This section looks at 13 crystals with the half-Heusler structure. For each of them, the elastic constant C12 and static permittivity were calculated with PBEsol, using VASP.

```
crystal  C12 (GPa)  static relative permittivity
LiAlC           17                            13
NaSrAs          17                            10
NaSrP           18                            10
BaHF            32                             9
LiZnP           38                            15
ZrCoSb          78                            27
TiCoSb          92                            31
ZrCoAs         102                            27
ZrCoP          115                            26
ZrIrSb         118                            22
HfPdGe         125                            22
TiPdGe         128                            26
NbFeAs         135                            41
```

- The series ZrCoP 115 GPa, ZrCoAs 102 GPa, ZrCoSb 78 GPa changes only one element, which moves down a group of the periodic table. The elastic constant C12 decreases at each step.
- On the whole, the static permittivity tends to be higher where the elastic constant C12 is higher.
- ZrIrSb and ZrCoSb go against this tendency. ZrIrSb has the higher elastic constant C12 of the two (118 GPa against 78 GPa), but its static permittivity (22) is lower than that of ZrCoSb (27).